### Calculated densities of states near the Fermi level of crystals of space group P-6m2

For 11 crystals of space group P-6m2 we calculated the densities of states near the Fermi level with r2SCAN in VASP 6.6.1. The values are set out in the following table. All structures were first relaxed at the PBEsol level. The mean atomic mass is derived from the formula, not from the calculations.

| crystal | DOS within 0.2 eV of the Fermi level (states/eV per atom) | mean atomic mass (u) |
|---|---|---|
| TaVBe2C2 | 0.441 | 46 |
| InAu3 | 0.242 | 176 |
| NbRuCN | 0.717 | 55 |
| ZnPbS2 | 0.104 | 84 |
| FeSbTe2S2 | 0.571 | 83 |
| Sc2AlBi3 | 0.286 | 124 |
| Li2TaAgO4 | 0.182 | 46 |
| NiSbTe2S2 | 0.466 | 83 |
| PtRu5 | 0.873 | 117 |
| TaW2C3 | 0.329 | 97 |
| TaNb2C3 | 0.768 | 67 |

PtRu5 shows the highest density of states near the Fermi level in the table, at 0.873 states/eV per atom, whilst ZnPbS2 shows the lowest, at 0.104 states/eV per atom. For this set of crystals, knowing the mean atomic mass gives little guide to the density of states near the Fermi level. ZnPbS2 and NiSbTe2S2 are almost level on mean atomic mass, at 84 u and 83 u, yet the density of states near the Fermi level is 0.104 states/eV per atom for the one and 0.466 states/eV per atom for the other.